### Table of density and volume per atom for crystals with the zinc-blende structure

For 8 crystals with the zinc-blende structure, the density and volume per atom were computed with HSEsol using VASP, and the results are collected in the following table. No calculation is involved in the mean atomic mass, which is determined by the formula.

| crystal | density (g/cm³) | volume per atom (Å³) | mean atomic mass (u) |
|---|---|---|---|
| HgSe | 8.09 | 28.7 | 139.78 |
| GaSb | 5.70 | 27.9 | 95.74 |
| GaAs | 5.38 | 22.3 | 72.32 |
| BAs | 5.32 | 13.4 | 42.87 |
| BeTe | 5.15 | 22.0 | 68.31 |
| ZnS | 4.19 | 19.3 | 48.72 |
| BN | 3.57 | 5.8 | 12.41 |
| SiC | 3.27 | 10.2 | 20.05 |

When sorted by mean atomic mass, the crystals appear in exactly the same order as when sorted by volume per atom. Of the crystals listed, HgSe has the largest volume per atom, 28.7 Å³, and BN has the smallest volume per atom, 5.8 Å³.